**Table of formation energy and minimum optical phonon frequency for crystals of space group I4_1/amd**

For 7 crystals of space group I4_1/amd, the table gives the formation energy and minimum optical phonon frequency calculated with SevenNet-0+D3(BJ) in SevenNet.

| crystal | formation energy (eV/atom) | min. optical phonon at Γ (cm⁻¹) |
|---|---|---|
| ScInN2 | -1.005 | 129.8 |
| LiBiO2 | -1.508 | -142.8 |
| SnO2 | -1.708 | 127.7 |
| SiO2 | -2.687 | 306.0 |
| TiO2 | -3.103 | 95.2 |
| ZrO2 | -3.372 | 130.8 |
| HfO2 | -3.614 | 105.9 |

- With 306.0 cm⁻¹, SiO2 has the highest minimum optical phonon frequency listed, while LiBiO2 has the lowest at -142.8 cm⁻¹.
- For this set of crystals, formation energy and minimum optical phonon frequency vary without any clear connection.
- Down the group, with all else equal, the minimum optical phonon frequency shows no steady trend: TiO2 95.2 cm⁻¹, ZrO2 130.8 cm⁻¹, HfO2 105.9 cm⁻¹.

Where the table gives a negative phonon frequency, the frequency is in fact imaginary. This means the structure is not stable in this form.